**Point defects in crystals that contain magnesium: outward shift of the neighbours, defect formation energy and maximum shift of a host atom**

Below are 14 point defects in crystals that contain magnesium with their outward shift of the neighbours, defect formation energy and maximum shift of a host atom. The values come from calculations with PBEsol, run in the unnamed code.

| crystal | crystal structure | defect | mean outward shift of neighbours (Å) | defect formation energy (eV) | max. shift of a host atom (Å) |
|---|---|---|---|---|---|
| Mg2BiO4 | spinel | Bi vacancy, cell of 27 atoms | 0.26 | 7.27 | 0.27 |
| Mg3Cd3Te2S4 | Pm | Mg vacancy (site 1 of 3), cell of 23 atoms | −0.09 | 4.45 | 0.55 |
| Mg3Zn2O5 | I4/mmm | Zn vacancy, cell of 49 atoms | 0.15 | 4.22 | 0.18 |
| MgV2O6 | Amm2 | O vacancy (3-fold site), cell of 35 atoms | 0.41 | 3.79 | 1.29 |
| MgZn6Te7 | R3m | Te-on-Zn antisite (site 6 of 6), cell of 42 atoms | 0.30 | 2.52 | 0.47 |
| Mg2Cd2Te3Se | Pmmm | Cd-on-Mg antisite, cell of 32 atoms | 0.03 | 1.28 | 0.05 |
| Mg2VO3 | Immm | Mg vacancy, cell of 47 atoms | 0.13 | 1.20 | 0.16 |
| LiMg7 | P-6m2 | Mg vacancy (site 2 of 3), +0.5% biaxial strain in the (0001) plane, cell of 47 atoms | −0.03 | 0.85 | 0.06 |
| CaMg2 | P6_3/mmc | Ca-on-Mg antisite (12-fold site), cell of 36 atoms | 0.09 | 0.82 | 0.12 |
| Mg2AlIn | P2/m | Al-on-Mg antisite (next to 4 Al, 2 In and 6 Mg), cell of 32 atoms | −0.04 | 0.26 | 0.08 |
| MgZnCd2S4 | Pm | Cd-on-Zn antisite, cell of 32 atoms | 0.16 | 0.23 | 0.17 |
| K2Mg3Ga3 | R3m | Mg-on-Ga antisite (next to 4 Ga and 4 K), cell of 32 atoms | 0.03 | −0.05 | 0.08 |
| CaMgSi2Ge2 | R3m | Ge-on-Si antisite (site 1 of 2), cell of 24 atoms | 0.03 | −0.13 | 0.07 |
| MgZn2O3 | I-4m2 | Mg-on-Zn antisite, −2.4% biaxial strain in the (001) plane, cell of 30 atoms | −0.01 | −2.35 | 0.02 |

The largest value of the maximum shift of a host atom is 1.29 Å, for the O vacancy in MgV2O6. The smallest is 0.02 Å, for the Mg-on-Zn antisite in MgZn2O3. Crystals with a larger maximum shift of a host atom mostly have a higher defect formation energy. Compare the Cd-on-Zn antisite in MgZnCd2S4 and the Cd-on-Mg antisite in Mg2Cd2Te3Se. The Cd-on-Zn antisite in MgZnCd2S4 has a larger maximum shift of a host atom, 0.17 Å against 0.05 Å. Yet its defect formation energy is lower, 0.23 eV against 1.28 eV. The defects carry no charge. Their energies refer to the pure elements as the source and sink of atoms.